Let's look at 8 films that contain gallium. We use GPAW 26.7.0 with HSE06@PBE to calculate their electron affinity, ionisation energy and band gap, and the table sums them up. The geometry comes from another method: we relax each crystal structure with PBE before computing anything else.

```
crystal        crystal structure    film  electron affinity (eV)  ionisation energy (eV)  band gap (eV)
GaInAsP(010)              Pmc2_1  21.5 Å                   4.015                     5.2            1.2
GaAs(110)            zinc blende  22.4 Å                   4.118                     5.2            1.1
AlGa5As6(010)                 Cm  12.2 Å                   3.775                     5.3            1.6
GaP(110)             zinc blende   5.8 Å                   4.715                     5.9            1.1
AlGa2P3(100)                Imm2  11.7 Å                   3.975                     5.9            2.0
Al4GaP5(100)                 I-4  17.4 Å                   4.446                     6.0            1.6
AlGa4P5(100)                Imm2   3.9 Å                   3.465                     6.2            2.7
GaInN2(100)               Pmn2_1   6.8 Å                   4.515                     6.3            1.8
```

- If we compare any two crystals, the one with the larger band gap most often has the higher ionisation energy as well.
- Compare GaInAsP(010) with GaP(110). With 1.2 eV against 1.1 eV, GaInAsP(010) has the larger band gap, yet its ionisation energy of 5.2 eV comes out lower than the 5.9 eV we find for GaP(110).
- Group the 4 crystals that contain aluminium together, and their mean band gap comes to 2.0 eV. The rest come to 1.3 eV.